Crystals of space group Pm-3m compared by entropy at 298 K and formation energy

The rows hold 10 crystals of space group Pm-3m. Their entropy at 298 K and formation energy are calculated values, obtained with PBEsol in Quantum ESPRESSO.

| crystal | entropy at 298 K (J/(K·mol of atoms)) | formation energy (eV/atom) |
|---|---|---|
| CsK3F4 | 40 | −2.6673 |
| HgPb3F8 | 37 | −2.1191 |
| Rb4I3Br | 59 | −1.6926 |
| Y3PbS4 | 35 | −1.6578 |
| La4P3Te | 36 | −1.5450 |
| TiAl3N4 | 12 | −1.3785 |
| Sc3PbB | 29 | −0.5566 |
| NiIr3Si8 | 25 | −0.5470 |
| Ti3NbH8 | 10 | −0.5459 |
| Ni3IrSi8 | 22 | −0.4860 |

- The formation energy ranges from −2.6673 eV/atom for CsK3F4 to −0.4860 eV/atom for Ni3IrSi8.
- Formation energy and entropy at 298 K run in opposite directions, as a rule. A higher formation energy mostly comes with a lower entropy at 298 K.
- Compare NiIr3Si8 with TiAl3N4. The formation energy is −0.5470 eV/atom for NiIr3Si8 and −1.3785 eV/atom for TiAl3N4. The entropy at 298 K is 25 J/(K·mol of atoms) and 12 J/(K·mol of atoms). So NiIr3Si8 has the higher formation energy and yet the higher entropy at 298 K.